**Crystals with the Heusler structure that contain gold: lattice parameter a, formation energy and Fermi velocity**

We calculated the lattice parameter a, formation energy and Fermi velocity of 8 crystals with the Heusler structure that contain gold with PBE, using VASP 6.6.1. The table shows the results.

| crystal | a (Å) | formation energy (eV/atom) | mean Fermi velocity (×10⁵ m/s) |
|---|---|---|---|
| MnAlAu2 | 6.3864 | −0.2635 | 7.930 |
| LiGa2Au | 6.4208 | −0.3175 | 10.390 |
| ScZn2Au | 6.4306 | −0.4518 | 6.421 |
| MgAg2Au | 6.5988 | −0.2339 | 12.302 |
| Ga2AgAu | 6.6189 | −0.0282 | 11.677 |
| Ag2AuSn | 6.8003 | 0.0013 | 10.839 |
| ScAuHg2 | 6.8867 | −0.3186 | 7.050 |
| LaAu2Sn | 7.2642 | −0.7279 | 8.322 |

The formation energy and the Fermi velocity tend to rise together: a higher formation energy usually goes with a higher Fermi velocity. An exception is Ag2AuSn, whose formation energy of 0.0013 eV/atom is higher than that of MgAg2Au (−0.2339 eV/atom), while its Fermi velocity, 10.839 ×10⁵ m/s, is lower than that of MgAg2Au, 12.302 ×10⁵ m/s.